Below are shear modulus, Grüneisen parameter and volume per atom of 16 crystals of three elements, calculated with PET-OMAD-S using UPET 0.3.1. Only the mean atomic mass is not calculated. It is fixed by the formula.

| crystal | structure | shear modulus (GPa) | mean atomic mass (u) | Grüneisen parameter at 300 K | volume per atom (Å³) |
|---|---|---|---|---|---|
| RbKBr2 | P4/mmm | 7.3 | 71 | 1.66 | 37.807 |
| RbK3Br4 | Pm-3m | 7.6 | 65 | 1.62 | 36.531 |
| ScAuSn | half-Heusler | 43.5 | 120 | 1.77 | 21.999 |
| Zn2CdS3 | I-4m2 | 26.9 | 57 | 0.67 | 20.934 |
| YAu2Sn | Heusler | 14.9 | 150 | 2.65 | 20.759 |
| YAl2Si2 | P-3m1 | 37.5 | 40 | 1.10 | 19.589 |
| Mg2AgAu | P4/mmm | 30.3 | 88 | 2.19 | 17.404 |
| Li2AgSn | F-43m | 22.2 | 60 | 1.58 | 17.003 |
| ZnBeS2 | P-4m2 | 45.8 | 35 | 0.76 | 16.571 |
| AlB3As4 | P-43m | 71.0 | 45 | 0.68 | 15.894 |
| LaCo2Si2 | I4/mmm | 82.0 | 63 | 2.15 | 15.534 |
| GaBP2 | P3m1 | 65.7 | 36 | 0.33 | 15.511 |
| SrCaF4 | P4/mmm | 38.4 | 34 | 1.76 | 14.572 |
| KScO2 | R-3m | 63.9 | 29 | 1.55 | 13.428 |
| ZrHf2C3 | P-3m1 | 154.2 | 81 | 1.44 | 12.405 |
| TiVC2 | P-6m2 | 92.2 | 31 | 1.29 | 11.089 |

The shear modulus is highest for ZrHf2C3 and lowest for RbKBr2, at 154.2 GPa and 7.3 GPa respectively. Crystals with a larger volume per atom mostly have a lower shear modulus.

ScAuSn and Li2AgSn go against this: ScAuSn has the larger volume per atom of the two (21.999 Å³ against 17.003 Å³), yet its shear modulus is higher, 43.5 GPa against 22.2 GPa. Likewise, AlB3As4 has a larger volume per atom than SrCaF4, 15.894 Å³ compared with 14.572 Å³, while its shear modulus is higher, with 71.0 GPa for AlB3As4 and 38.4 GPa for SrCaF4.